For 11 crystals that contain arsenic, the table gives the formation energy and volume per atom as calculated with PET-OMat-S+D3(BJ) using UPET 0.3.1. The column of mean atomic mass is taken from the formula of each crystal.

```
crystal,structure,formation energy (eV/atom),volume per atom (Å³),mean atomic mass (u)
BiAsS2I2,Pmc2_1,-0.483,28.5,100.30
GaAlAs2,I-42d,-0.349,22.9,61.64
AlGaIn2AsP3,Cm,-0.298,23.4,61.77
AlIn2AsP2,Imm2,-0.291,24.5,65.58
Ga4SbAs3,P-43m,-0.217,24.4,78.18
AlGaIn2AsN3,Amm2,-0.164,16.0,55.41
Sb4As4Te6Se5S,P-1,-0.127,26.7,98.96
AsSe,P-3m1,-0.095,22.4,76.95
Ga2In2Sb3As,Pm,-0.082,30.3,101.16
SnPbAs2,R3m,0.088,33.8,118.94
AlB7As8,Imm2,0.564,19.3,43.88
```

The formation energy does not follow the mean atomic mass in any clear way here. The formation energy ranges from -0.483 eV/atom for BiAsS2I2 to 0.564 eV/atom for AlB7As8.